The table lists the Young's modulus, elastic constant C44 and minimum optical phonon frequency of 13 crystals that contain cobalt, all calculated with MACE-MPA-0 in MACE.

| crystal | structure | Young's modulus (GPa) | C44 (GPa) | min. optical phonon at Γ (cm⁻¹) |
|---|---|---|---|---|
| TaNbCo6 | P4/mmm | 294.0 | 147.05 | 121 |
| FeCo2S4 | spinel | 168.8 | 55.49 | 121 |
| Co3Ni3Ru2 | P4mm | 276.9 | 133.42 | 121 |
| TiCo6Mo | P-6m2 | 234.7 | 69.71 | 117 |
| Al2FeCoAs2 | R-3m | 100.3 | 55.33 | 102 |
| CoPtSi | P3m1 | 157.4 | 75.83 | 98 |
| Na2MnCoAs2 | P-4m2 | 53.2 | 18.67 | 86 |
| TaAlCo6 | P-6m2 | 176.1 | 58.65 | 76 |
| Co2NiPt | R3m | 253.9 | 84.56 | 73 |
| CoPt3Si4 | I4mm | 195.7 | 79.49 | 66 |
| TiCrCo4 | F-43m | 200.5 | 87.41 | 66 |
| Co5Ru2Si2Ge2 | P3m1 | 142.2 | 44.56 | 61 |
| Eu3CoO4 | Pm-3m | 154.1 | 52.62 | -125 |

At 294.0 GPa, the Young's modulus of TaNbCo6 is the highest in the set. That of Na2MnCoAs2, 53.2 GPa, is the lowest. Where the Young's modulus is higher, the elastic constant C44 is usually higher too. The tendency does not hold for TiCo6Mo and CoPt3Si4. Of the two, TiCo6Mo has the higher Young's modulus (234.7 GPa against 195.7 GPa), while its elastic constant C44 is lower: 69.71 GPa against 79.49 GPa. Likewise, TaAlCo6 has a higher Young's modulus than CoPtSi (176.1 GPa and 157.4 GPa, respectively), but the elastic constant C44 of TaAlCo6 is lower, at 58.65 GPa against 75.83 GPa.

For reading the table: a negative phonon frequency represents an imaginary one. The presence of such a frequency means the structure is not stable in this form.